Listed here are 14 crystals of space group Imm2 with their longitudinal speed of sound, formation energy and mean nearest-neighbour distance, calculated at the PET-OMat-S level using UPET.

```
crystal       longitudinal speed of sound (km/s)  formation energy (eV/atom)  mean nearest-neighbour distance (Å)
ZrHf2V                                     3.542                        0.14                                2.802
Mn2HgTe3                                   3.001                       −0.12                                2.760
YZnCu                                      3.874                       −0.34                                2.687
NiPtMo                                     5.240                       −0.26                                2.647
GaIn4Sb2P3                                 4.118                       −0.16                                2.630
Ga4InSb2As3                                4.104                       −0.21                                2.574
Nb2GeS                                     6.103                       −0.62                                2.560
Li3Co4Ni2Ge3                               5.838                       −0.28                                2.419
GePb3C2                                    3.483                        1.11                                2.416
Ga2BSb2As                                  4.418                        0.10                                2.360
Al2InAs2N                                  5.370                       −0.30                                2.276
Ga2InSbN2                                  4.509                       −0.06                                2.185
TiW3N2                                     5.533                       −0.43                                2.117
TiTa5C3N3                                  6.280                       −0.76                                2.099
```

Where one crystal has a higher longitudinal speed of sound than another, its formation energy is in most cases lower. Ga2InSbN2 does not fit this tendency: its longitudinal speed of sound is higher than that of YZnCu (4.509 km/s against 3.874 km/s), yet its formation energy is higher (−0.06 eV/atom against −0.34 eV/atom). Another case I found runs against the trend as well. For ZrHf2V the longitudinal speed of sound is 3.542 km/s and for Mn2HgTe3 it is 3.001 km/s, so ZrHf2V has the higher longitudinal speed of sound. Even so, the formation energy of ZrHf2V, 0.14 eV/atom, is higher than that of Mn2HgTe3, −0.12 eV/atom. At 1.11 eV/atom, the formation energy of GePb3C2 is the highest in the set. The lowest formation energy belongs to TiTa5C3N3, with −0.76 eV/atom. With a longitudinal speed of sound of 3.542 km/s, ZrHf2V is close to GePb3C2 at 3.483 km/s. Their formation energies, 0.14 eV/atom and 1.11 eV/atom, are clearly different.